The elastic constant C12, elastic constant C44, Young's modulus and elastic constant C11 of crystals of two elements from calculation

Using the unnamed code, I obtained the elastic constant C12, elastic constant C44, Young's modulus and elastic constant C11 of 12 crystals of two elements at the r2SCAN+SOC level. These calculated values are listed in the table.

```
crystal,structure,C12 (GPa),C44 (GPa),Young's modulus (GPa),C11 (GPa)
NaBi,P4/mmm,22,10.5,32.15,51.3
GeO2,P4_12_12,2,46.7,54.54,49.1
SiO2,P4_12_12,5,75.4,64.63,57.2
LaIn3,Cu3Au type,36,32.4,77.83,93.1
LaPd3,Cu3Au type,89,50.0,127.04,179.2
TaZn2,cubic Laves,95,104.9,265.37,316.5
InN,rock salt,132,135.0,274.68,292.7
AlRu,CsCl type,157,135.2,300.26,348.9
MoO3,ReO3 type,53,68.7,313.26,587.5
TcO3,ReO3 type,61,73.3,321.06,586.4
HfN,rock salt,119,125.4,415.05,613.6
NbC,rock salt,131,175.8,514.15,675.9
```

Crystals with a higher elastic constant C44 tend to have a higher elastic constant C12 as well, although the trend is not strict. I find a departure from this tendency in SiO2 and LaPd3. The elastic constant C44 is 75.4 GPa for SiO2 and 50.0 GPa for LaPd3, so it is higher for SiO2, yet the elastic constant C12 of SiO2, 5 GPa, is lower than the 89 GPa of LaPd3. I also find the opposite behaviour for GeO2 and NaBi, where the higher elastic constant C44 belongs to GeO2 (46.7 GPa, compared with 10.5 GPa for NaBi) but the elastic constant C12 of GeO2, 2 GPa, is lower than the 22 GPa obtained for NaBi. I find the highest elastic constant C44 for NbC (175.8 GPa) and the lowest elastic constant C44 for NaBi (10.5 GPa).